This entry covers 15 crystals that contain carbon. Their density of states near the Fermi level, density, formation energy and mean nearest-neighbour distance were calculated with PBE, using Quantum ESPRESSO 7.5.

```
crystal,structure,DOS within 0.2 eV of the Fermi level (states/eV per atom),density (g/cm³),formation energy (eV/atom),mean nearest-neighbour distance (Å)
Zr3CN,R3c,0.78,6.637,-1.064,2.284
Cd2Co3Ni3C2,Pmmm,0.66,8.810,0.059,2.069
Ta2NbC3,P-6,0.66,11.122,-0.131,2.168
MoSi2C3,Imm2,0.45,4.595,0.220,1.913
W2MoSiC2,Amm2,0.43,11.626,-0.030,2.256
MoC2,P6_222,0.37,7.566,1.179,2.142
Ta4CN3,Cmmm,0.35,14.773,-0.842,2.187
ZrNb3C4,R-3m,0.33,7.445,-0.704,2.258
Zr2NbCN2,I4mm,0.31,7.307,-1.270,2.246
HfTi2WC4,C2/m,0.30,9.744,-0.708,2.181
NbMoCN,P6_3mc,0.28,8.334,-0.534,2.193
ZrHf2CN2,I4/mmm,0.25,11.111,-1.521,2.281
Si3GeSnC3,P3m1,0.14,4.530,0.335,1.968
ZrHf2C3,Immm,0.14,10.522,-0.972,2.328
Ga2CO,P3m1,0.13,5.431,-0.453,1.990
```

Of all entries, ZrHf2C3 shows the largest mean nearest-neighbour distance (2.328 Å). The smallest mean nearest-neighbour distance belongs to MoSi2C3 (1.913 Å). Crystals with a larger mean nearest-neighbour distance mostly have a lower formation energy. The tendency has exceptions. W2MoSiC2 has a larger mean nearest-neighbour distance than HfTi2WC4, at 2.256 Å against 2.181 Å. Yet its formation energy is higher, at -0.030 eV/atom against -0.708 eV/atom. W2MoSiC2 and Zr2NbCN2 have nearly the same mean nearest-neighbour distance, at 2.256 Å and 2.246 Å. Their formation energy differs clearly, at -0.030 eV/atom and -1.270 eV/atom.